The Young's modulus, density and bulk modulus reported here for 12 crystals that contain nitrogen are calculated values. I obtained them with PET-OMAD-S, as implemented in UPET, and list them in the table.

```
crystal      structure  Young's modulus (GPa)  density (g/cm³)  bulk modulus (GPa)
TiMo5N6           C2/m                  504.7             8.70              330.70
WMo3N4            C2/m                  504.4            11.14              348.43
Zr3HfC3N           R3m                  378.6             8.42              226.32
Sc6AlGa3N10       Amm2                  369.6             5.12              211.19
YSc2N3            P2/m                  342.1             5.00              186.88
Hf4CN2           I-4m2                  314.7            13.46              212.09
Y2Sc2AlN5          R3m                  304.1             5.13              188.38
YSc3InN5           R3m                  301.5             5.64              184.32
AlIn3N4          Pm-3m                  284.3             7.59              189.83
Li2PbPN         P4/mmm                   80.2             5.81               64.09
GaInSbN             Pm                   37.5             6.11               40.25
CdCN2            I-42d                   30.8             3.82               50.70
```

Of the crystals in the table, WMo3N4 has the highest bulk modulus, 348.43 GPa, and GaInSbN has the lowest, 40.25 GPa. I observe a general tendency for the Young's modulus to be higher in crystals whose bulk modulus is higher, with some exceptions. I find a departure from this tendency in AlIn3N4 and YSc2N3. The bulk modulus is 189.83 GPa for AlIn3N4 and 186.88 GPa for YSc2N3, so it is higher for AlIn3N4, yet the Young's modulus of AlIn3N4, 284.3 GPa, is lower than the 342.1 GPa of YSc2N3.